**Computed mean nearest-neighbour distance and density of selected crystals of space group P31m**

This table gives mean nearest-neighbour distance and density for 12 crystals of space group P31m. None of these values are measured. They come from Stillinger-Weber calculations carried out in LAMMPS. Unlike the other columns, the mean atomic mass follows from the chemical formula and needs no calculation.

```
crystal         mean nearest-neighbour distance (Å)  mean atomic mass (u)  density (g/cm³)
Zn3Hg3Te5Se                                   2.625                 126.2             7.04
ZnCd5Te6                                      2.739                 116.1             5.84
Zn3CdHg2Te3Se3                                2.593                 110.8             6.63
Zn3Hg3TeSe5                                   2.519                 110.0             6.95
CdHg5S6                                       2.533                 109.0             7.21
Cd6Te3Se2S                                    2.631                 103.9             5.72
Zn2CdHg3Se3S3                                 2.458                  98.2             6.59
Zn5CdTe3Se3                                   2.522                  88.3             5.56
Zn2Cd2TeSe2S                                  2.499                  84.1             5.42
Cd3SeS2                                       2.540                  80.1             5.16
ZnCd5S6                                       2.455                  68.3             4.74
Zn5CdS6                                       2.356                  52.6             4.25
```

The mean atomic mass and the mean nearest-neighbour distance tend to go together in this table: a higher mean atomic mass usually comes with a larger mean nearest-neighbour distance. Compare Zn3Hg3TeSe5 with Cd3SeS2. Although Zn3Hg3TeSe5 has the higher mean atomic mass (110.0 u versus 80.1 u), its mean nearest-neighbour distance of 2.519 Å is smaller than the 2.540 Å of Cd3SeS2.